**Calculated electron affinity, ionisation energy and mean nearest-neighbour distance of films that contain cadmium**

The table covers 6 films that contain cadmium. Each row gives electron affinity, ionisation energy and mean nearest-neighbour distance as calculated with PBE, using SIESTA.

| crystal | crystal structure | film | electron affinity (eV) | ionisation energy (eV) | mean nearest-neighbour distance (Å) |
|---|---|---|---|---|---|
| ScInCdO4(11-20) | R3m | 7.0 Å | 4.04 | 5.474 | 2.10 |
| CdF2(111) | fluorite | 19.0 Å | 5.02 | 8.018 | 2.38 |
| ZnCdSeS(11-20) | P3m1 | 8.2 Å | 3.85 | 5.966 | 2.42 |
| Cd2PCl(11-20) | P3m1 | 8.6 Å | 4.16 | 5.195 | 2.53 |
| Zn4CdTe5(100) | I-4m2 | 6.6 Å | 3.36 | 5.134 | 2.68 |
| BaCd2As2(10-11) | P-3m1 | 7.1 Å | 2.62 | 3.471 | 2.82 |

On the whole, the mean nearest-neighbour distance falls as the ionisation energy rises: where the ionisation energy is higher, the mean nearest-neighbour distance tends to be smaller. CdF2(111) and ScInCdO4(11-20) go against this: CdF2(111) has the higher ionisation energy (8.018 eV against 5.474 eV), yet its mean nearest-neighbour distance is larger, 2.38 Å against 2.10 Å. CdF2(111) has the highest ionisation energy in the table, 8.018 eV, and BaCd2As2(10-11) the lowest, 3.471 eV.